Each row of the table is one of 7 crystals of space group R-3m. The columns give the mean nearest-neighbour distance, shear modulus and Debye temperature. All entries were obtained with PBEsol in VASP.

\begin{tabular}{lrrr}
\hline
crystal & mean nearest-neighbour distance (Å) & shear modulus (GPa) & elastic Debye temperature (K) \\
\hline
In2SbP & 2.810 & 22 & 212.1 \\
LiSbSe2 & 2.798 & 27 & 261.9 \\
YGaN2 & 2.249 & 46 & 389.2 \\
CeSnO4 & 2.243 & 65 & 433.1 \\
Hf3Ge3N8 & 1.971 & 117 & 533.4 \\
Y2MgB6 & 2.075 & 136 & 814.3 \\
Zr2HfB6 & 2.045 & 245 & 845.9 \\
\hline
\end{tabular}

Crystals with a higher shear modulus mostly have a smaller mean nearest-neighbour distance. Y2MgB6 does not fit this pattern when set beside Hf3Ge3N8. Its shear modulus is higher, 136 GPa against 117 GPa. Its mean nearest-neighbour distance is larger, 2.075 Å against 1.971 Å.